# Crystals of space group P2/m that contain nitrogen: lattice parameter b and lattice parameter a

Calculated with PBE in GPAW: lattice parameter b and lattice parameter a of 10 crystals of space group P2/m that contain nitrogen. The mean atomic mass is not a calculated result. It follows from the formula.

| crystal | b (Å) | mean atomic mass (u) | a (Å) |
|---|---|---|---|
| HfWMo2N4 | 2.92 | 76.28 | 4.99 |
| ZrHf2NbN4 | 3.19 | 74.64 | 5.54 |
| HfTi2TaN4 | 3.09 | 63.90 | 5.35 |
| Ti2TaNbN4 | 3.05 | 53.20 | 5.30 |
| HfTi2NbN4 | 3.09 | 52.89 | 5.35 |
| HfTi2VN4 | 3.07 | 47.65 | 5.26 |
| ScAlIn2N4 | 3.20 | 44.70 | 5.52 |
| ScAlGaInN4 | 3.13 | 39.06 | 5.35 |
| Ti8Al4CN3 | 3.02 | 34.06 | 5.22 |
| ScAlGa2N4 | 3.06 | 33.43 | 5.23 |

ZrHf2NbN4 has the largest lattice parameter a in the table, 5.54 Å. HfWMo2N4 has the smallest, 4.99 Å. Sorting by lattice parameter b brings out a trend. A larger lattice parameter b generally means a larger lattice parameter a. The tendency does not always hold. For HfTi2VN4, the lattice parameter b is larger than for Ti2TaNbN4 (3.07 Å against 3.05 Å), and still its lattice parameter a is smaller (5.26 Å against 5.30 Å).